Listed below are 10 crystals of space group Cmmm with their volumes per atom, calculated in SIESTA at the LDA level. The calculations do not determine the mean atomic mass, which the formula gives.

| crystal | volume per atom (Å³) | mean atomic mass (u) |
|---|---|---|
| AlMo | 14.674 | 61 |
| ZrHf3O8 | 12.193 | 63 |
| CuBiH4 | 10.630 | 46 |
| TiSiO4 | 8.911 | 23 |
| TiTaAl2 | 15.621 | 71 |
| TiNbO4 | 10.799 | 34 |
| TaGe | 18.424 | 127 |
| Al4CoNiIr2 | 12.183 | 76 |
| AgMo | 15.405 | 102 |
| CaZn4Cu | 15.399 | 61 |

The volume per atom ranges from 8.911 Å³ for TiSiO4 to 18.424 Å³ for TaGe. Ordering the crystals by volume per atom shows that the mean atomic mass is generally higher where the volume per atom is larger. The tendency does not hold for CaZn4Cu compared with Al4CoNiIr2. Although the volume per atom of CaZn4Cu is larger, at 15.399 Å³ against 12.183 Å³, its mean atomic mass of 61 u is lower than the 76 u of Al4CoNiIr2. The mean volume per atom is 10.634 Å³ among the 3 crystals that contain oxygen and 14.619 Å³ among the others.

With LDA, calculated volumes are usually a little too small, which makes the densities a little too high.